**Mean nearest-neighbour distance, transverse speed of sound and shear modulus of crystals of space group P-6m2**

Below are 15 crystals of space group P-6m2. For each one the table gives the mean nearest-neighbour distance, transverse speed of sound and shear modulus, as calculated with PET-OMAD-S in UPET.

| crystal | mean nearest-neighbour distance (Å) | transverse speed of sound (km/s) | shear modulus (GPa) |
|---|---|---|---|
| InAg3Au3Sn | 2.91 | 1.2 | 20 |
| Li7Zn | 2.85 | 2.7 | 10 |
| ZnHgPd6 | 2.74 | 1.8 | 39 |
| Zn7Ag | 2.69 | 2.2 | 39 |
| NiRh3 | 2.57 | 3.1 | 114 |
| NiIrRu2 | 2.57 | 3.2 | 146 |
| NiPtRu2 | 2.57 | 2.8 | 109 |
| CaCu4Pt | 2.56 | 2.4 | 50 |
| ZrTiSi2 | 2.53 | 3.8 | 66 |
| CaScGeH | 2.36 | 2.7 | 26 |
| WMo2C3 | 2.18 | 4.5 | 226 |
| TiNb2N3 | 2.18 | 4.8 | 174 |
| VWN2 | 2.11 | 4.1 | 193 |
| Sc3AlN4 | 2.09 | 4.6 | 79 |
| ZrTiC2 | 1.99 | 5.0 | 153 |

In most cases, the crystals with a larger mean nearest-neighbour distance show a lower transverse speed of sound. Exceptions exist. For NiIrRu2, the mean nearest-neighbour distance is 2.57 Å and the transverse speed of sound 3.2 km/s, for CaScGeH they are 2.36 Å and 2.7 km/s, so the mean nearest-neighbour distance of NiIrRu2 is larger while its transverse speed of sound is higher. The table spans mean nearest-neighbour distance values from 1.99 Å for ZrTiC2 up to 2.91 Å for InAg3Au3Sn.